Calculations with PET-OMat-S in UPET 0.3.1 provide the mean nearest-neighbour distance and surface energy of 9 films with (311) faces, which are given in the table below.

```json
[
  {"crystal": "Au(311)", "crystal structure": "fcc", "film": "6.2 Å", "mean nearest-neighbour distance (Å)": 2.71, "surface energy (J/m²)": 0.793},
  {"crystal": "LiAl3(311)", "crystal structure": "Cu3Au type", "film": "12.1 Å", "mean nearest-neighbour distance (Å)": 2.77, "surface energy (J/m²)": 0.886},
  {"crystal": "Mg2Ge(311)", "crystal structure": "antifluorite", "film": "9.6 Å", "mean nearest-neighbour distance (Å)": 2.66, "surface energy (J/m²)": 1.048},
  {"crystal": "Mg2Si(311)", "crystal structure": "antifluorite", "film": "5.7 Å", "mean nearest-neighbour distance (Å)": 2.53, "surface energy (J/m²)": 1.122},
  {"crystal": "GaFe3(311)", "crystal structure": "Cu3Au type", "film": "4.3 Å", "mean nearest-neighbour distance (Å)": 2.43, "surface energy (J/m²)": 1.992},
  {"crystal": "Co3Rh(311)", "crystal structure": "Cu3Au type", "film": "5.4 Å", "mean nearest-neighbour distance (Å)": 2.43, "surface energy (J/m²)": 2.385},
  {"crystal": "MnNi3(311)", "crystal structure": "Cu3Au type", "film": "6.3 Å", "mean nearest-neighbour distance (Å)": 2.42, "surface energy (J/m²)": 2.460},
  {"crystal": "V(311)", "crystal structure": "bcc", "film": "5.0 Å", "mean nearest-neighbour distance (Å)": 2.40, "surface energy (J/m²)": 2.659},
  {"crystal": "Mo(311)", "crystal structure": "bcc", "film": "5.7 Å", "mean nearest-neighbour distance (Å)": 2.54, "surface energy (J/m²)": 2.966}
]
```

On the whole, the crystals with the higher surface energy are those with the smaller mean nearest-neighbour distance. An exception is Mo(311). Its surface energy of 2.966 J/m² exceeds the 1.992 J/m² of GaFe3(311), but its mean nearest-neighbour distance, 2.54 Å, is larger than that of GaFe3(311), 2.43 Å. The mean nearest-neighbour distance is largest for LiAl3(311), at 2.77 Å, and smallest for V(311), at 2.40 Å.